The table below lists the density and Young's modulus of 16 crystals that contain sulfur, which I calculated with PET-OMAD-S in UPET 0.3.1.

| crystal | structure | density (g/cm³) | Young's modulus (GPa) |
|---|---|---|---|
| Mg4Te2SeS | Cm | 3.38 | 34.19 |
| PdSeS | P2_1/c | 5.97 | 49.56 |
| MgAlIn3CdS8 | R3m | 4.20 | 66.99 |
| Cu2HgPbSeS3 | Cc | 6.60 | 44.04 |
| Cd6Te2SeS3 | P3m1 | 5.41 | 40.59 |
| Sn2Pb2TeSeS2 | Pm | 6.84 | 41.99 |
| Zn2CdHg5Se4S4 | Amm2 | 6.97 | 46.43 |
| Zn2Pb2Te3S | Pm | 6.85 | 43.97 |
| ZnH4SN2 | P2_1 | 2.71 | 44.09 |
| Mg4TeS3 | Cm | 2.68 | 40.75 |
| Mg5TeSe2S2 | Cm | 3.87 | 102.01 |
| Ge3Te2S | I4/mmm | 5.93 | 84.45 |
| LaLu4Sc3S12 | Pm | 5.29 | 64.01 |
| Cd4Te2SeS | Pm | 5.61 | 38.40 |
| LaYS2 | P4/mmm | 5.38 | 90.08 |
| GaAg2BSe3S | P1 | 5.73 | 57.87 |

Zn2CdHg5Se4S4 has the highest density in the table, at 6.97 g/cm³, and Mg4TeS3 the lowest density, at 2.68 g/cm³. I see no clear relation between Young's modulus and density in this table. Mean density: 3.53 g/cm³ for the 4 crystals that contain magnesium, 5.77 g/cm³ for the others.